Here we have 13 indium-doped crystals. Their distance to the site's neighbours and change in volume per atom were computed with PBEsol, using VASP.

| crystal | crystal structure | defect | mean distance to neighbours (Å) | change in volume (%) |
|---|---|---|---|---|
| NaSn5 | P-42_1m | In-doped, cell of 24 atoms | 3.5159 | 0.23 |
| Mg2CdSnSe4 | P4/mmm | In-doped, cell of 32 atoms | 2.8304 | 0.54 |
| Mg2Si | antifluorite | In-doped, cell of 24 atoms | 2.7593 | 0.43 |
| V3Ge | Pm-3n | In-doped, cell of 32 atoms | 2.7331 | 1.68 |
| Cu2Ag | P-3m1 | In-doped, cell of 27 atoms | 2.7247 | 1.22 |
| Zn2SeS | P-4m2 | In-doped, cell of 32 atoms | 2.5911 | 2.83 |
| Si5Sn | I-4m2 | In-doped, cell of 30 atoms | 2.5427 | −0.10 |
| CoSi2 | fluorite | In-doped, cell of 24 atoms | 2.4386 | 3.38 |
| Zn3N2 | Ia-3 | In-doped, cell of 40 atoms | 2.1883 | 2.30 |
| MgMoO4 | P2/c | In-doped, cell of 24 atoms | 2.1588 | 2.69 |
| Mg2SiSnN4 | I-4 | In-doped, cell of 32 atoms | 2.1088 | 3.90 |
| ZnGa2O4 | spinel | In-doped, cell of 28 atoms | 2.0828 | 3.78 |
| Li2PtH4 | I4/mmm | In-doped, cell of 28 atoms | 1.7747 | 7.63 |

As a rule, crystals with a larger change in volume per atom here have a smaller distance to the site's neighbours, though not every pair follows it. Look at In-doped Mg2CdSnSe4 and In-doped Si5Sn to see that the rule is not strict: In-doped Mg2CdSnSe4 has a larger change in volume per atom (0.54 % against −0.10 %), but a larger distance to the site's neighbours (2.8304 Å against 2.5427 Å). At one end of the distance to the site's neighbours range we find In-doped NaSn5 with 3.5159 Å, and at the other end In-doped Li2PtH4 with 1.7747 Å.